### Crystals that contain titanium compared by electronic permittivities

For 7 crystals that contain titanium, electronic permittivities were computed using PBEsol+U in VASP, and the results are collected below. Before these calculations, all structures had been relaxed using r2SCAN. Mean atomic masses come from the formulas, not from the calculations.

```
crystal            structure  mean atomic mass (u)  electronic relative permittivity
Ba2TiSnO6              Fm-3m                  53.7                             5.112
Ba2HfTiO6              Fm-3m                  59.7                             5.357
BaTiO3                  Amm2                  46.6                             5.445
SrTiO3      cubic perovskite                  36.7                             5.630
BaTiO3                  P4mm                  46.6                             5.697
Zr2TiZn3N6              P31m                  42.5                             9.373
TiZnN2                  P3m1                  35.3                            11.847
```

A higher mean atomic mass tends to come with a lower electronic permittivity in this set. Ba2HfTiO6 and Ba2TiSnO6 go against this: Ba2HfTiO6 has the higher mean atomic mass (59.7 u against 53.7 u), yet its electronic permittivity is higher, 5.357 against 5.112.